Density, net spin moment per atom and mean nearest-neighbour distance for a set of crystals of two elements

For 8 crystals of two elements, the density, net spin moment per atom and mean nearest-neighbour distance were calculated with vdW-DF-cx using SIESTA 5.4.2. The results are collected in the following table. The mean atomic mass is not a product of the calculations. It is fixed by the chemical formula.

| crystal | structure | density (g/cm³) | net moment per atom (μB) | mean nearest-neighbour distance (Å) | mean atomic mass (u) |
|---|---|---|---|---|---|
| FeI2 | CdI2 type | 5.63 | 1.333 | 2.811 | 103.21 |
| RuMo | CsCl type | 11.07 | 0.001 | 2.678 | 98.51 |
| CoRh | R-3m | 10.94 | 0.000 | 2.565 | 80.92 |
| FeCu | P4/mmm | 8.68 | 1.295 | 2.478 | 59.70 |
| FeNi | CsCl type | 8.48 | 1.747 | 2.442 | 57.27 |
| Fe3Ni2 | P4/mmm | 8.73 | 1.693 | 2.443 | 56.98 |
| MnNi | CsCl type | 7.88 | 2.166 | 2.496 | 56.82 |
| CrCl3 | R-3 | 3.04 | 0.750 | 2.337 | 39.59 |

On the whole, the mean nearest-neighbour distance is larger where the mean atomic mass is higher, though the tendency is not strict. The tendency does not hold for FeNi and MnNi. Although the mean atomic mass of FeNi is higher (57.27 u, compared with 56.82 u), its mean nearest-neighbour distance of 2.442 Å is smaller than the 2.496 Å of MnNi.